# Calculated substitution energy, change in volume per atom and maximum gap near the Fermi level for phosphorus-doped crystals that contain sulfur

The numbers in this table are calculated, not measured: substitution energy, change in volume per atom and maximum gap near the Fermi level for 9 phosphorus-doped crystals that contain sulfur, from PBE+D3(BJ) runs in VASP 6.6.1.

<table>
<tr><th>crystal</th><th>crystal structure</th><th>defect</th><th>substitution energy (eV)</th><th>change in volume (%)</th><th>max. gap near the Fermi level (eV)</th></tr>
<tr><td>W2TeS3</td><td>Pmn2_1</td><td>P-doped, cell of 24 atoms</td><td>0.32</td><td>−2.540</td><td>0.5</td></tr>
<tr><td>W2Mo2SeS7</td><td>Cm</td><td>P-doped, cell of 24 atoms</td><td>1.84</td><td>−0.774</td><td>0.5</td></tr>
<tr><td>HfS2</td><td>CdI2 type</td><td>P-doped, +1.6% biaxial strain in the (0001) plane, cell of 27 atoms</td><td>2.75</td><td>−1.653</td><td>0.6</td></tr>
<tr><td>WMoTeS3</td><td>P3m1</td><td>P-doped, cell of 24 atoms</td><td>1.49</td><td>−0.863</td><td>0.3</td></tr>
<tr><td>W2Se3S</td><td>P3m1</td><td>P-doped, cell of 24 atoms</td><td>1.62</td><td>−0.669</td><td>0.4</td></tr>
<tr><td>Mo2TeSe2S</td><td>P3m1</td><td>P-doped, cell of 36 atoms</td><td>0.14</td><td>−1.403</td><td>0.3</td></tr>
<tr><td>WSeS</td><td>P-3m1</td><td>P-doped, cell of 24 atoms</td><td>1.71</td><td>−0.611</td><td>0.3</td></tr>
<tr><td>Al2SeS</td><td>P-6m2</td><td>P-doped, cell of 32 atoms</td><td>2.13</td><td>−0.702</td><td>0.9</td></tr>
<tr><td>SnSeS</td><td>P3m1</td><td>P-doped, cell of 27 atoms</td><td>1.81</td><td>−2.804</td><td>0.3</td></tr>
</table>

Of all crystals in the table, P-doped WSeS has the largest change in volume per atom (−0.611 %) and P-doped SnSeS the smallest change in volume per atom (−2.804 %). In this table, substitution energy and change in volume per atom don't show any clear relation. For the record: neutral defects only, and the energies assume atoms are exchanged with the pure elements.